# Maximum zone-centre phonon frequency without LO shift, minimum optical phonon frequency and density of crystals of space group Imm2

For 9 crystals of space group Imm2, the table gives maximum zone-centre phonon frequency without LO shift, minimum optical phonon frequency and density as calculated with GFN1-xTB in tblite.

| crystal | max. phonon at Γ, no LO shift (cm⁻¹) | min. optical phonon at Γ (cm⁻¹) | density (g/cm³) |
|---|---|---|---|
| Ga3In2AsP4 | 372.1 | 49.22 | 4.45 |
| Al3As2P | 403.7 | 67.63 | 3.37 |
| B3PN2 | 982.1 | 352.25 | 3.25 |
| In7AsP6 | 349.9 | 33.15 | 4.71 |
| Ge7Sn3 | 257.8 | 36.42 | 5.42 |
| AlGa2As3 | 325.0 | 60.41 | 4.67 |
| AlGa4As5 | 325.3 | 51.20 | 4.80 |
| Al5B2P7 | 564.8 | 79.61 | 2.38 |
| Si3Ge4Sn2C | 460.9 | −49.84 | 4.78 |

The density is highest for Ge7Sn3 and lowest for Al5B2P7, at 5.42 g/cm³ and 2.38 g/cm³. A higher density tends to go with a lower minimum optical phonon frequency.

One exception is Ge7Sn3. Its density is higher than that of Si3Ge4Sn2C, 5.42 g/cm³ against 4.78 g/cm³, but its minimum optical phonon frequency is higher, 36.42 cm⁻¹ against −49.84 cm⁻¹. The mean density is 3.63 g/cm³ among the 5 crystals that contain phosphorus and 4.92 g/cm³ among the rest. The table lists imaginary phonon frequencies as negative numbers, and any such value shows that the structure is unstable in this form.